**Calculated band gaps for crystals that contain tellurium**

For 17 crystals that contain tellurium I give here the band gaps. The values come from my own calculations with HSEsol, run in VASP. Before these calculations I relaxed the crystal structures with a different method, r2SCAN+rVV10. I did not calculate the mean atomic mass: it follows from the formula alone.

```
crystal	mean atomic mass (u)	band gap (eV)
Te2C (Pa-3)	89	1.75
WMo3Te8 (Imm2)	124	1.20
PbBi2Te4 (R-3m)	162	0.90
Pb2TeSe (Pmn2_1)	155	0.82
Sn3Bi6Te11Se (Cm)	147	0.79
Ge2TeSe (Pmn2_1)	88	0.76
Sn2TeSe (Pmn2_1)	111	0.75
ZnSnTeSe (P-6m2)	98	0.71
Bi3SbTe5Se (Cm)	147	0.58
GeBi2Te4 (R3m)	143	0.54
GeSb2Te4 (R3m)	118	0.40
CdSnTe2 (P4mm)	122	0.00
In2GeTe4 (R3m)	116	0.00
In3Ge2BiTe8 (Pm)	123	0.00
AlAgSb2Te5 (P3m1)	113	0.00
Cd2TeSe (P4/nmm)	108	0.00
Te2C (CdI2 type)	89	0.00
```

The band gap does not follow the mean atomic mass in any clear way here. The band gap changes direction along the series Ge2TeSe 0.76 eV, Sn2TeSe 0.75 eV, Pb2TeSe 0.82 eV, in which only one element moves down its group.